The values below were calculated, not measured. They cover minimum direct gaps for 15 crystals that contain oxygen and were obtained with PBE+D3(BJ) in GPAW. The crystal structures had been relaxed with PBEsol beforehand. Mean atomic masses were taken from the formulas and were not a result of the calculations.

```json
[
  {"crystal": "SiO2", "structure": "P6_3/mmc", "minimum direct gap (eV)": 5.43, "mean atomic mass (u)": 20},
  {"crystal": "Mg2GeH2O5", "structure": "Imm2", "minimum direct gap (eV)": 4.02, "mean atomic mass (u)": 20},
  {"crystal": "MgSiO3", "structure": "R-3c", "minimum direct gap (eV)": 3.91, "mean atomic mass (u)": 20},
  {"crystal": "NaNO3", "structure": "R-3c", "minimum direct gap (eV)": 3.35, "mean atomic mass (u)": 17},
  {"crystal": "BaSb2O6", "structure": "P-31m", "minimum direct gap (eV)": 3.28, "mean atomic mass (u)": 53},
  {"crystal": "Si2GeSnO8", "structure": "P2", "minimum direct gap (eV)": 2.98, "mean atomic mass (u)": 31},
  {"crystal": "Mg2ZnO3", "structure": "Pmmm", "minimum direct gap (eV)": 2.69, "mean atomic mass (u)": 27},
  {"crystal": "MgGeO3", "structure": "R-3c", "minimum direct gap (eV)": 2.64, "mean atomic mass (u)": 29},
  {"crystal": "GaInO3", "structure": "R-3", "minimum direct gap (eV)": 1.89, "mean atomic mass (u)": 47},
  {"crystal": "CsAgO", "structure": "I4/mmm", "minimum direct gap (eV)": 1.52, "mean atomic mass (u)": 86},
  {"crystal": "GeO2", "structure": "rutile", "minimum direct gap (eV)": 1.37, "mean atomic mass (u)": 35},
  {"crystal": "MgZn4O5", "structure": "P6_3mc", "minimum direct gap (eV)": 1.09, "mean atomic mass (u)": 37},
  {"crystal": "KTl2AsO4", "structure": "I-42m", "minimum direct gap (eV)": 0.90, "mean atomic mass (u)": 73},
  {"crystal": "Cu3AgO2", "structure": "R-3m", "minimum direct gap (eV)": 0.82, "mean atomic mass (u)": 55},
  {"crystal": "MgZnCd2O4", "structure": "P3m1", "minimum direct gap (eV)": 0.41, "mean atomic mass (u)": 47}
]
```

On the whole, a larger minimum direct gap went with a lower mean atomic mass in this table. CsAgO and MgZnCd2O4 did not fit the tendency. CsAgO had the larger minimum direct gap, 1.52 eV against 0.41 eV, and still the higher mean atomic mass, 86 u against 47 u.

A further case was recorded for BaSb2O6 and GeO2. Of the two, BaSb2O6 had the larger minimum direct gap, at 3.28 eV against 1.37 eV. Its mean atomic mass, however, was higher: 53 u for BaSb2O6 against 35 u for GeO2. The 3 crystals that contain silicon had a mean minimum direct gap of 4.11 eV, the others one of 2.00 eV. The minimum direct gap ranged from 0.41 eV for MgZnCd2O4 to 5.43 eV for SiO2.